**Results for crystals that contain oxygen: band gap and effective hole mass**

We look at 9 crystals that contain oxygen in this table. The band gap and effective hole mass were calculated with r2SCAN, using VASP 6.6.1. Mean atomic mass comes straight from the chemical formula, not from the calculations.

```
crystal,structure,mean atomic mass (u),band gap (eV),hole mass (mₑ)
Ca2SiO4,Pnma,24.6,4.75,3.4
CsRbO2,Imm2,62.6,2.16,2.0
ScNbO4,I4_1/a,33.6,3.81,1.8
BaZrAl2O6,P2_1/c,37.9,4.62,1.5
K3BrO,Pm-3m,42.6,1.35,1.4
LuYAl2O6,P2_1/c,41.4,3.56,1.3
SnSiO3,P2/c,39.0,2.79,1.2
SrCa2Ti3O9,Amm2,30.4,2.49,1.2
Mg2ZnCd5O8,Pm,50.3,0.63,0.5
```

The largest band gap belongs to Ca2SiO4 (4.75 eV). The smallest band gap belongs to Mg2ZnCd5O8 (0.63 eV). Crystals with a higher mean atomic mass tend to have a smaller band gap. Compare BaZrAl2O6 with SrCa2Ti3O9. The mean atomic mass is 37.9 u for BaZrAl2O6 and 30.4 u for SrCa2Ti3O9. By the tendency, you would expect the opposite of what we find: the band gap of BaZrAl2O6 is larger, 4.62 eV against 2.49 eV.